Calculated Debye temperature, Young's modulus, elastic constant C44 and density of states near the Fermi level of crystals that contain tantalum

We calculated the Debye temperature, Young's modulus, elastic constant C44 and density of states near the Fermi level of 14 crystals that contain tantalum with r2SCAN, using the unnamed plane-wave code, and the results are listed below.

```
crystal	structure	elastic Debye temperature (K)	Young's modulus (GPa)	C44 (GPa)	DOS within 0.2 eV of the Fermi level (states/eV per atom)
TaV2N3	R32	802.38	614	254	0.08
TaGa3	I4/mmm	390.58	225	80	0.16
TaWSi2Ge2	P4mm	523.21	381	194	0.22
Hf2TaNbC4	P4/mmm	614.17	518	197	0.26
TiTaNb2C4	I-4m2	750.00	543	196	0.32
TaC	zinc blende	389.88	241	96	0.32
TaW2Mo	P4/mmm	361.18	325	110	0.35
Ta2WN3	P-6	472.51	383	165	0.36
Ta2Mo3	R-3m	367.69	272	125	0.44
TaWMoAs3	P3m1	407.73	285	169	0.51
TaCo6W	P-6m2	497.37	382	131	0.88
TaAlNiRu	P4mm	333.63	171	85	0.89
Ta2Nb3	R-3m	267.07	141	58	1.25
TaNb6	I4/mmm	230.04	88	18	1.47
```

TaNb6 comes out on top in density of states near the Fermi level, at 1.47 states/eV per atom, while TaV2N3 sits at the bottom with 0.08 states/eV per atom. On the whole, a higher Debye temperature goes with a lower density of states near the Fermi level in this table. Expect some exceptions. The tendency does not hold for TaCo6W and TaC. The Debye temperature of TaCo6W is 497.37 K and that of TaC is 389.88 K, but the density of states near the Fermi level of TaCo6W (0.88 states/eV per atom) is higher than that of TaC (0.32 states/eV per atom). Another exception is TiTaNb2C4: it has a higher Debye temperature than TaGa3 (750.00 K versus 390.58 K), but its density of states near the Fermi level is higher (0.32 states/eV per atom versus 0.16 states/eV per atom). Crystals that contain niobium (4 of them) have a mean density of states near the Fermi level of 0.82 states/eV per atom, whereas the other crystals average 0.42 states/eV per atom.